**Maximum atomic spin moment, substitution energy, distance to the site's neighbours and change in volume per atom of bismuth-doped crystals, calculated values**

Listed in this table are 8 bismuth-doped crystals, together with their maximum atomic spin moment, substitution energy, distance to the site's neighbours and change in volume per atom. All values were calculated with PBE using Quantum ESPRESSO.

\begin{tabular}{lrrrrrr}
\hline
crystal & crystal structure & defect & max. spin moment of an atom (μB) & substitution energy (eV) & mean distance to neighbours (Å) & change in volume (\%) \\
\hline
MgHfAl2O6 & Imm2 & Bi-doped, cell of 40 atoms & 0.1 & 5.85 & 2.4776 & 2.98 \\
InCo3SnS2 & R-3m & Bi-doped, cell of 28 atoms & 0.1 & 0.79 & 2.7191 & 0.95 \\
ZrHfO4 & P-4m2 & Bi-doped, cell of 24 atoms & 0.1 & 8.10 & 2.2204 & 3.17 \\
Rb2TeS & P3 & Bi-doped, cell of 36 atoms & 0.2 & 1.65 & 2.5677 & 0.66 \\
CoNi2S4 & I4\_1/amd & Bi-doped, cell of 28 atoms & 0.6 & 2.29 & 2.5951 & 8.68 \\
HfVO4 & Pmn2\_1 & Bi-doped, cell of 24 atoms & 0.7 & 3.37 & 2.3227 & 7.92 \\
Ti2CdNiO6 & R3 & Bi-doped, cell of 40 atoms & 1.5 & 0.66 & 2.3514 & 1.99 \\
CaMn2Sb2 & P-3m1 & Bi-doped, cell of 30 atoms & 3.9 & 0.57 & 2.7995 & 0.49 \\
\hline
\end{tabular}

A tendency is apparent: the substitution energy is mostly higher in those crystals where the change in volume per atom is larger. The tendency does not hold for Bi-doped CoNi2S4 and Bi-doped MgHfAl2O6. With a change in volume per atom of 8.68 %, Bi-doped CoNi2S4 lies above Bi-doped MgHfAl2O6 at 2.98 %, yet the substitution energy of Bi-doped CoNi2S4 is lower, with 2.29 eV against 5.85 eV. The change in volume per atom ranges from 0.49 % for Bi-doped CaMn2Sb2 to 8.68 % for Bi-doped CoNi2S4.

The energies given here are for neutral defects and assume exchange of atoms with the pure elements.